This table reports calculated density, degree of spin polarisation near the Fermi level and volume per atom for 13 crystals of space group P4/mmm. All values come from PBEsol calculations performed in VASP.

\begin{tabular}{lrrr}
\hline
crystal & density (g/cm³) & degree of spin polarisation (\%) & volume per atom (Å³) \\
\hline
FeNiN & 7.7 & 13.0 & 9.3 \\
La2FeSiO6 & 7.0 & 52.4 & 10.9 \\
CaTi3O6 & 4.2 & 72.5 & 11.1 \\
Ce2AlRuO6 & 7.5 & 82.3 & 11.2 \\
Mn5Co4Pt & 9.9 & 74.2 & 11.8 \\
MgFeCo2 & 6.8 & 19.7 & 12.1 \\
Sr2NbFeO6 & 5.7 & 41.2 & 12.2 \\
BaYMn2O5 & 6.2 & 9.2 & 12.3 \\
TiNi2W & 11.3 & 0.2 & 12.9 \\
Ba2FeMoO6 & 6.7 & 32.3 & 13.0 \\
FeCoPt2 & 16.1 & 43.1 & 13.0 \\
Ba2HfVO6 & 7.6 & 98.4 & 13.1 \\
La2VCoSe6 & 6.6 & 68.1 & 21.6 \\
\hline
\end{tabular}

- No consistent tendency in the density can be read from the volume per atom for this set of crystals.
- Density equals the mean atomic mass over the volume per atom. If the mass is given in u and the volume in Å³, the quotient times 1.6605 yields g/cm³.
- With volume per atom values of 12.9 Å³ and 13.0 Å³, TiNi2W and FeCoPt2 are almost indistinguishable in this respect, whereas their density values, 11.3 g/cm³ and 16.1 g/cm³, are clearly distinct.
- The volume per atom ranges from 9.3 Å³ for FeNiN to 21.6 Å³ for La2VCoSe6.